**Results for crystals of the CdI2 type, lattice parameter a, elastic constant C11 and elastic constant C13**

The table lists the lattice parameter a, elastic constant C11 and elastic constant C13 of 8 crystals of the CdI2 type. All values were calculated with PET-MAD-S 1.6 in UPET.

| crystal | a (Å) | C11 (GPa) | C13 (GPa) |
|---|---|---|---|
| Al2Sn | 3.106 | 77.32 | 53.48 |
| Al2In | 3.020 | 84.81 | 52.60 |
| Mg2Pb | 3.398 | 60.28 | 26.57 |
| V2C | 2.866 | 459.91 | 93.24 |
| Nb2C | 3.129 | 351.40 | 136.62 |
| Ta2C | 3.118 | 429.93 | 156.25 |
| Cu2Ir | 2.639 | 357.96 | 105.83 |
| Al2Pb | 3.210 | 65.12 | 42.68 |

A tendency is seen between elastic constant C11 and lattice parameter a. Where the elastic constant C11 is higher, the lattice parameter a is mostly smaller. Nb2C is an exception. Its elastic constant C11 is higher than that of Al2Sn (351.40 GPa against 77.32 GPa). Yet its lattice parameter a, 3.129 Å, is larger than that of Al2Sn, 3.106 Å. For V2C 2.866 Å, Nb2C 3.129 Å, Ta2C 3.118 Å, a single element moves down its group. The lattice parameter a does not follow a single direction. At the top of the range in lattice parameter a stands Mg2Pb, with 3.398 Å. At the bottom stands Cu2Ir, with 2.639 Å.